Results for films that contain silicon, ionisation energy, minimum direct gap and electron affinity

Below you'll find ionisation energy, minimum direct gap and electron affinity of 10 films that contain silicon, as calculated with r2SCAN in GPAW. All calculations start from structures already relaxed with PBE.

```
crystal        crystal structure              film  ionisation energy (eV)  minimum direct gap (eV)  electron affinity (eV)
SiC(110)             zinc blende   6.2 Å, H-capped                     5.4                      2.9                   2.478
SiGeSn(010)                   Cm   4.2 Å, H-capped                     5.2                      2.2                   3.011
Si3GeSn2(010)                 Cm   4.1 Å, H-capped                     5.1                      2.0                   3.088
SiGe3(11-20)                P3m1  10.0 Å, H-capped                     4.7                      1.5                   3.355
SiGe(110)            zinc blende  15.9 Å, H-capped                     4.6                      1.1                   3.463
SiGe3Sn2(010)                 Cm   8.5 Å, H-capped                     4.8                      1.5                   3.546
SiGeSn2(110)                C2/m  18.3 Å, H-capped                     4.7                      0.6                   4.159
SiSe2(110)                 I-42d             6.0 Å                     6.4                      2.1                   4.308
Si2GeC(100)               Pmn2_1             8.6 Å                     5.0                      0.9                   4.428
HfSiSe(100)               P4/nmm             3.6 Å                     5.0                      0.2                   4.795
```

Mostly, the crystals with a larger electron affinity show a smaller minimum direct gap. An exception shows up with SiSe2(110), whose electron affinity of 4.308 eV is larger than that of SiGe(110) (3.463 eV). Its minimum direct gap, 2.1 eV, is nonetheless larger than the 1.1 eV of SiGe(110). For SiC(110) the electron affinity is 2.478 eV, the smallest in the set, whereas HfSiSe(100) reaches 4.795 eV, the largest.